Computed mean nearest-neighbour distance, band gap, effective electron mass and density for a set of crystals that contain oxygen

Calculations with PBE in CP2K gave the mean nearest-neighbour distance, band gap, effective electron mass and density of 12 crystals that contain oxygen, which the table reports.

```
crystal      structure  mean nearest-neighbour distance (Å)  band gap (eV)  electron mass (mₑ)  density (g/cm³)
ScInO3             R3m                               2.1051           2.08                0.29            5.195
Lu2Y2SO5            C2                               2.2339           3.57                0.40            6.605
YScAlInO6           R3                               2.0259           3.58                0.46            5.094
NaTa2AgO6           R3                               2.0778           2.08                0.47            8.005
Si2GeSn3O12         P1                               1.7593           2.38                0.48            3.974
BaSrZr2O6         Pmma                               2.2711           3.12                0.49            5.568
ScBi3Se2O4        Amm2                               2.3988           1.14                0.51            7.976
SnO2            C222_1                               1.9591           1.94                0.51            3.543
LaAgO2            R-3m                               2.1692           2.78                0.66            5.782
Zr3GeO8           Amm2                               1.9751           2.39                0.76            5.759
SnPO3           P2_1/c                               1.6794           3.81                1.23            3.116
CaLa2HfO6       P2_1/c                               2.1682           4.83                1.93            6.678
```

NaTa2AgO6 shows the highest density in the table, 8.005 g/cm³. The lowest density, 3.116 g/cm³, belongs to SnPO3. Ordering the crystals by density shows that the mean nearest-neighbour distance is generally larger where the density is higher.

The tendency does not hold for NaTa2AgO6 compared with BaSrZr2O6. Although the density of NaTa2AgO6 is higher, at 8.005 g/cm³ against 5.568 g/cm³, its mean nearest-neighbour distance of 2.0778 Å is smaller than the 2.2711 Å of BaSrZr2O6. Averaged over the 3 crystals that contain tin, the density is 3.544 g/cm³. For the remaining crystals it is 6.296 g/cm³.

PBE usually gives band gaps below the measured values. Volumes from PBE tend to be slightly above measured values. The densities are correspondingly slightly too low.